## Crystals that contain platinum: transverse speed of sound and shear modulus

Calculations with PET-MAD-S 1.6 in UPET provided the transverse speed of sound and shear modulus of 15 crystals that contain platinum, which are summarized in the table below.

| crystal | transverse speed of sound (km/s) | shear modulus (GPa) |
|---|---|---|
| Pd3PtSi3Ge (Pm) | 2.67 | 65 |
| Ti3PtS8 (R-3m) | 2.66 | 30 |
| ZrTiPt2Si4 (Pm) | 2.60 | 60 |
| TiPtGe2 (Pmn2_1) | 2.35 | 53 |
| SrPt2 (cubic Laves) | 2.20 | 64 |
| Cu2AgPt (Pmm2) | 1.88 | 45 |
| La3GaIn2Pt3 (Amm2) | 1.85 | 35 |
| La3Ga2InPt3 (Amm2) | 1.71 | 30 |
| BaSr2Pt3Sb3 (R32) | 1.58 | 21 |
| Pt7Sn (Fm-3m) | 1.56 | 47 |
| InPt7 (Fm-3m) | 1.55 | 47 |
| PdPtSbAs (P3m1) | 1.48 | 23 |
| Cs2PdPt2S4 (C2/m) | 1.35 | 11 |
| Au3Pt (Cu3Au type) | 1.31 | 32 |
| PtPb4 (Ccce) | 1.05 | 13 |

At the upper end of the shear modulus column stands Pd3PtSi3Ge with 65 GPa. At the lower end stands Cs2PdPt2S4 with 11 GPa. The shear modulus and the transverse speed of sound tend to rise together: a higher shear modulus usually comes with a higher transverse speed of sound. An exception is found in Pt7Sn and Ti3PtS8. The shear modulus is 47 GPa for Pt7Sn and 30 GPa for Ti3PtS8, so Pt7Sn has the higher shear modulus, while its transverse speed of sound, 1.56 km/s, is lower than that of Ti3PtS8, 2.66 km/s.